The table below lists the Debye temperature, longitudinal speed of sound, bulk modulus and formation energy of 13 crystals that contain lead, calculated with MACE-MPA-0 in MACE 0.3.16.

```
crystal                    elastic Debye temperature (K)  longitudinal speed of sound (km/s)  bulk modulus (GPa)  formation energy (eV/atom)
SiGeSnPbO8 (Pmmm)                                    519                                6.56                 180                       -1.64
HfTiPb2O6 (P4/mmm)                                   430                                5.63                 173                       -2.56
Ba2Zr3PbO9 (P4/mmm)                                  467                                6.31                 154                       -3.10
MgPbO3 (cubic perovskite)                            380                                5.49                 127                       -0.95
HfTiPb2O6 (Amm2)                                     268                                4.24                 114                       -2.60
In3Ru2Pb (Pmna)                                      247                                3.90                  87                        0.06
Si2GePbN4O2 (P1)                                     407                                5.33                  80                       -0.87
Si4Ge3SnPb3C5 (Pm)                                   260                                4.08                  73                        0.58
LaPb2Bi (P4/mmm)                                     126                                2.60                  50                       -0.50
Ge4SnPb (P2_1)                                       217                                3.65                  49                        0.10
SiGe2Pb (Pmm2)                                       202                                3.55                  49                        0.22
MgPbSeS (Pmm2)                                       198                                3.34                  36                       -0.81
Li2SnPb (P4/mmm)                                     176                                2.77                  31                       -0.29
```

At one end of the longitudinal speed of sound range stands SiGeSnPbO8 with 6.56 km/s. At the other end stands LaPb2Bi with 2.60 km/s. As a rule, though not without exception, a crystal with a higher longitudinal speed of sound also has a higher Debye temperature.

An exception: MgPbO3 has a higher longitudinal speed of sound than Si2GePbN4O2 (5.49 km/s and 5.33 km/s), but the Debye temperature of MgPbO3, 380 K, is lower than that of Si2GePbN4O2, 407 K. For the 6 entries that contain oxygen, the longitudinal speed of sound averages 5.59 km/s. For all other entries it averages 3.41 km/s.